Results for crystals that contain bismuth: formation energy and volume per atom

Here are 11 crystals that contain bismuth with their formation energy and volume per atom, calculated with PET-OMAD-S using UPET. The mean atomic mass in the table is not a calculated result. It follows directly from the formula.

```
crystal             formation energy (eV/atom)  mean atomic mass (u)  volume per atom (Å³)
BiSb (zinc blende)                        0.33                   165                  43.2
CdSnBiSb (R3m)                            0.05                   140                  35.6
BiSbTe4 (C2/m)                           -0.08                   140                  31.4
BiSb3Te5Se (Cm)                          -0.17                   129                  31.0
AuBiSe2 (P3m1)                            0.01                   141                  29.7
Al5BiSb4 (I-4m2)                         -0.07                    83                  29.7
Ca4Li2PbBi (R-3m)                        -0.49                    74                  27.8
SrBi2S6 (P-31m)                          -0.32                    78                  27.0
NbBiTe2 (P-3m1)                          -0.19                   139                  26.5
SnBiSbS4 (I-4m2)                         -0.30                    83                  24.5
Nb2BiSbS4 (P-3m1)                        -0.92                    81                  20.8
```

The largest volume per atom belongs to BiSb (43.2 Å³), while Nb2BiSbS4 has the smallest (20.8 Å³). Crystals with a higher formation energy mostly have a larger volume per atom as well, though not in every case. AuBiSe2 doesn't follow this. Its formation energy is higher than that of BiSbTe4 (0.01 eV/atom against -0.08 eV/atom), yet its volume per atom, 29.7 Å³, is smaller than the 31.4 Å³ of BiSbTe4. Comparing NbBiTe2 with Ca4Li2PbBi also breaks the pattern. With -0.19 eV/atom, NbBiTe2 has the higher formation energy of the two (against -0.49 eV/atom for Ca4Li2PbBi), while its volume per atom of 26.5 Å³ is smaller than the 27.8 Å³ of Ca4Li2PbBi. Averaged over the 3 crystals that contain sulfur, the volume per atom comes to 24.1 Å³. For the rest it is 31.9 Å³.